The following 14 films with (110) faces were calculated with HSE06@PBE in GPAW, and the table reports their band gap, ionisation energy and electron affinity. Structural relaxation was carried out beforehand with PBEsol, and the resulting structures were used without further change.

```
crystal         crystal structure                    film  band gap (eV)  ionisation energy (eV)  electron affinity (eV)
C(110)                    diamond         7.5 Å, H-capped          2.946                   3.764                    0.82
Li3Sb(110)                  Fm-3m                  11.5 Å          1.397                   4.266                    2.87
GePbSeS(110)               Pmn2_1                   7.6 Å          1.050                   4.448                    3.40
AlGaInAs3(110)             C222_1                  11.0 Å          0.724                   4.792                    4.07
Na4H3F(110)                P4/mmm                  11.8 Å          4.298                   5.057                    0.76
HgS(110)                        –  10 Å, S at the surface          1.293                   6.084                    4.79
RbCl(110)               CsCl type                  11.0 Å          5.535                   6.487                    0.95
GeSe2(110)                  I-42d                  12.2 Å          2.346                   6.692                    4.35
HfO2(110)                I4_1/amd                   7.0 Å          5.093                   7.143                    2.05
LiAgCl2(110)                    –  7 Å, Ag at the surface          3.506                   7.153                    3.65
ZnBeO2(110)                 I-42d                   7.5 Å          4.513                   7.732                    3.22
SrF2(110)                       –  8 Å, Sr at the surface          7.566                   8.389                    0.82
Zn2GeO4(110)                I-42d                   7.6 Å          3.967                   8.909                    4.94
ZrSiO4(110)              I4_1/amd                   7.0 Å          6.220                   9.059                    2.84
```

The ionisation energies range from 3.764 eV for C(110) to 9.059 eV for ZrSiO4(110). A larger band gap usually goes with a higher ionisation energy in this table. The trend does not hold for RbCl(110) and Zn2GeO4(110). Although the band gap of RbCl(110) is larger (5.535 eV compared with 3.967 eV), its ionisation energy of 6.487 eV is lower than the 8.909 eV of Zn2GeO4(110). A further exception is C(110) compared with AlGaInAs3(110): the band gap of C(110) is larger (2.946 eV against 0.724 eV), yet its ionisation energy is lower (3.764 eV against 4.792 eV). Of the crystals in the table, 4 contain oxygen. Their mean ionisation energy is 8.211 eV, while that of the rest is 5.713 eV.